This report covers 14 crystals that contain tantalum. Their formation energy and density were obtained from PBEsol calculations carried out in VASP and are given in the following table.

```
crystal      structure  formation energy (eV/atom)  density (g/cm³)
TaNb2Co7Mo3        R3m                      -0.162             10.7
Ti2Ta2NbVC6       Amm2                      -0.728              9.0
TaNiH             Amm2                      -0.102             13.4
TaW3              Ama2                       0.051             18.7
Li6Ta2NbO6       P-31m                      -1.747              7.4
Ta4Ge3C             Pm                       0.142             12.4
HfTiTa2O8         Cmm2                      -3.035              8.5
TaW3Si6Ge2          Cm                      -0.354             10.3
Ca2LaTaO6         I4/m                      -3.082              5.8
TaAlO4            Pnc2                      -2.998              7.4
Ta2Rh           I4/mcm                      -0.299             15.4
Ta3NbSe10           Pm                      -0.376              6.1
Sc3Ta3Ga2N2       Amm2                      -0.956              9.3
Ta2W3MoB2P2         Pm                      -0.406             13.9
```

The values of density are bounded by those of TaW3 and Ca2LaTaO6, at 18.7 g/cm³ and 5.8 g/cm³ respectively. Where the formation energy is higher, the density is usually higher too. TaNb2Co7Mo3 and Ta2W3MoB2P2 form an exception: the higher formation energy belongs to TaNb2Co7Mo3 (-0.162 eV/atom, compared with -0.406 eV/atom), whereas its density (10.7 g/cm³) is lower than that of Ta2W3MoB2P2 (13.9 g/cm³). A further exception is found for Ta4Ge3C and Ta2Rh. The formation energy of Ta4Ge3C is higher (0.142 eV/atom against -0.299 eV/atom), yet its density is lower than that of Ta2Rh (12.4 g/cm³ against 15.4 g/cm³). Taking separately the 3 crystals that contain tungsten, one obtains a mean density of 14.3 g/cm³. The other crystals give a mean of 9.6 g/cm³.